Table of band gap, electron affinity and ionisation energy for films that contain aluminium

The band gap, electron affinity and ionisation energy shown here for 6 films that contain aluminium are calculated values. Quantum ESPRESSO 7.5 was used, with rVV10 as the method. The calculations were done on structures that had previously been relaxed with PBEsol.

```
crystal       crystal structure                    film  band gap (eV)  electron affinity (eV)  ionisation energy (eV)
AlN(10-10)             wurtzite                   5.4 Å           2.43                   3.391                    5.82
AlAs(110)                     –  8 Å, As at the surface           1.13                   4.318                    5.45
Al2CS(11-20)                R3m                   6.9 Å           1.16                   3.815                    4.97
Al2AsP(110)                   –   8 Å, P at the surface           1.23                   4.394                    5.63
Al2InP3(100)              I-4m2                   7.9 Å           1.28                   4.319                    5.60
Al2SbAs(110)                  –  8 Å, Sb at the surface           0.48                   4.304                    4.79
```

A tendency can be seen for the band gap to be larger in crystals whose ionisation energy is higher. This does not hold for every pair. AlAs(110) has a higher ionisation energy than Al2CS(11-20) (5.45 eV against 4.97 eV), but a smaller band gap (1.13 eV against 1.16 eV). The ionisation energy of AlN(10-10), 5.82 eV, is the highest value in the table. At the other end, 4.79 eV is obtained for Al2SbAs(110).